### Band gaps across a set of crystals of space group R-3

The table gives calculated values of the band gaps for 6 crystals of space group R-3. The calculations were done in FLEUR MaX-R8.1 with PBEsol. A separate method, PBE, was used to relax the crystal structures before these calculations were made. The mean atomic mass in the table is not a result of the calculations. It follows directly from the formula of each crystal.

| crystal | band gap (eV) | mean atomic mass (u) |
|---|---|---|
| Ba2TaBiO6 | 2.547 | 76.06 |
| TaCd2BiO6 | 1.915 | 71.07 |
| ZnIn2SiO6 | 1.512 | 41.91 |
| ZnIn2GeO6 | 1.092 | 46.36 |
| SiSn3O8 | 0.937 | 42.68 |
| Si | 0.000 | 28.09 |

The band gap ranges from 0.000 eV for Si up to 2.547 eV for Ba2TaBiO6. As a rough trend, the mean atomic mass is higher for crystals whose band gap is larger.

ZnIn2SiO6 departs from this tendency: its band gap is larger than that of ZnIn2GeO6 (1.512 eV against 1.092 eV), yet its mean atomic mass is lower (41.91 u against 46.36 u). If the table is split, the 3 crystals that contain silicon give a mean band gap of 0.816 eV, and the remaining crystals give 1.851 eV.